The table lists maximum zone-centre phonon frequency without LO shift, formation energy and mean nearest-neighbour distance for 15 crystals of 5 elements, all computed with MACE-MPA-0 in MACE.

\begin{tabular}{lrrrr}
\hline
crystal & structure & max. phonon at Γ, no LO shift (cm⁻¹) & formation energy (eV/atom) & mean nearest-neighbour distance (Å) \\
\hline
Hg2Sn2TeSeS2 & Pmm2 & 213 & -0.22 & 2.796 \\
VPdPt2Si2Ge2 & Pm & 320 & -0.45 & 2.477 \\
ZnCu2SiSe2S2 & C2 & 435 & -0.48 & 2.274 \\
Na12CuAgHg2O8 & Amm2 & 589 & -1.11 & 2.202 \\
CsAgH4SO5 & Cm & 3241 & -1.26 & 1.485 \\
CsRbAgBiCl6 & F-43m & 263 & -1.45 & 2.962 \\
Ba3SrTaNbS9 & P3m1 & 424 & -1.50 & 2.600 \\
ZrHfRuPb3O9 & P3m1 & 735 & -2.13 & 2.137 \\
HfNbSiGeO8 & Cm & 721 & -2.61 & 1.884 \\
BaCaYAsO6 & F-43m & 740 & -2.66 & 2.108 \\
NaLiHf4Bi2O12 & Pm & 752 & -2.85 & 2.129 \\
BaSrZrSnO6 & P4\_2/m & 721 & -2.88 & 2.225 \\
BaMgZrHfO6 & I-4 & 768 & -3.20 & 2.180 \\
KLaZrHfO6 & F-43m & 831 & -3.28 & 2.237 \\
BaCaZrHfO6 & Pmmm & 779 & -3.38 & 2.253 \\
\hline
\end{tabular}

At 2.962 Å, the mean nearest-neighbour distance of CsRbAgBiCl6 is the largest here. The mean nearest-neighbour distance of CsAgH4SO5, 1.485 Å, is the smallest. Crystals with a higher maximum zone-centre phonon frequency without LO shift mostly have a smaller mean nearest-neighbour distance. Compare KLaZrHfO6 and HfNbSiGeO8: the maximum zone-centre phonon frequency without LO shift of KLaZrHfO6 is higher (831 cm⁻¹ against 721 cm⁻¹), while its mean nearest-neighbour distance is larger (2.237 Å against 1.884 Å). Not all of these crystals are known to be makeable, and some exist only as calculations. These results don't settle that.